# Crystals that contain zirconium: computed density and formation energy

For 19 crystals that contain zirconium we compute the density and formation energy with PBEsol in VASP. The table gives the values. The column for the mean atomic mass follows from each formula and needs no calculation.

```
crystal	density (g/cm³)	formation energy (eV/atom)	mean atomic mass (u)
Zr5Bi4 (P6_3/mcm)	10.29	-0.41	143.56
ZrTiZn2O6 (C2/m)	4.90	-2.52	36.58
ZrHf2TiO8 (Cmmm)	7.24	-3.46	52.01
Zr6CO (P312)	6.62	-0.98	71.92
ZrZnIr2 (Heusler)	14.57	-0.64	135.26
ZrHfN2 (P4mm)	10.69	-1.97	74.43
Zr10ZnCdPb6 (P-31m)	9.89	-0.37	129.62
BaZrPt4 (F-43m)	14.82	-0.54	168.15
ZrNiPt2Si4 (Pm)	8.90	-0.55	81.55
ZrTiNb2O8 (Pmm2)	6.04	-2.88	37.74
ZrV2PbO6 (Fm-3m)	7.56	-2.09	49.63
ZrOs (CsCl type)	13.64	-0.55	140.73
Zr3Hf2S10 (I4/mmm)	5.38	-1.32	63.42
ZrHfSO (P-6m2)	9.22	-1.99	79.44
Zr3Hf3C4 (P3m1)	9.40	-0.79	85.72
Zr2HfTiO8 (P-1)	6.18	-3.42	44.73
Zr2InCoNi (Cmmm)	8.32	-0.49	82.98
Sr3Zr3In2C2 (P-4m2)	5.69	-0.07	79.02
ZrNbW2C4 (C2/m)	11.35	-0.38	74.98
```

Sr3Zr3In2C2 gives the highest formation energy, −0.07 eV/atom. At the other end, ZrHf2TiO8 gives −3.46 eV/atom. In most cases a higher formation energy comes with a higher mean atomic mass. A comparison of Sr3Zr3In2C2 and ZrOs runs against this tendency. Sr3Zr3In2C2 has the higher formation energy of the two (−0.07 eV/atom against −0.55 eV/atom), while its mean atomic mass (79.02 u) is lower than that of ZrOs (140.73 u). For the 4 crystals that contain titanium, the mean formation energy is −3.07 eV/atom, compared with −0.88 eV/atom for the rest.

The protocol does not test whether every crystal here can be made. Some are known only from calculations.